Volume per atom and maximum atomic spin moment for crystals that contain gold: calculated values

We computed volume per atom and maximum atomic spin moment with PBE+U in VASP for 10 crystals that contain gold, and the table gives the results.

```
crystal                 volume per atom (Å³)  max. spin moment of an atom (μB)
Y2NiAuO6 (P2_1/c)                      12.14                              1.68
Na4NiAuO5 (Cmcm)                       13.48                              1.97
MnAu2O3 (Pmmn)                         13.73                              4.62
NaCo2AuO3 (P2_12_12_1)                 14.14                              2.63
MnAu2F6 (P4_2/mnm)                     15.43                              4.15
Cs2MnAuF6 (Fm-3m)                      17.96                              4.35
GdAu4C4 (P4_2/nnm)                     19.31                              7.01
Gd5Zn3Au9Si4 (P-6)                     19.61                              6.92
Eu3Au7B2 (P6_3/mmc)                    19.89                              6.76
EuAuAs2 (Cmce)                         23.12                              6.68
```

Looking at the maximum atomic spin moment, GdAu4C4 sits at the top with 7.01 μB, while Y2NiAuO6 is at the bottom with 1.68 μB. On the whole, the maximum atomic spin moment follows the volume per atom: a crystal with a larger volume per atom usually has a larger maximum atomic spin moment.

Look at EuAuAs2 and GdAu4C4 to see that the rule is not strict: EuAuAs2 has a larger volume per atom (23.12 Å³ against 19.31 Å³), but a smaller maximum atomic spin moment (6.68 μB against 7.01 μB). For Na4NiAuO5 the volume per atom is 13.48 Å³, for MnAu2O3 it is 13.73 Å³, which is nearly the same. The maximum atomic spin moment, however, is 1.97 μB for Na4NiAuO5 and 4.62 μB for MnAu2O3.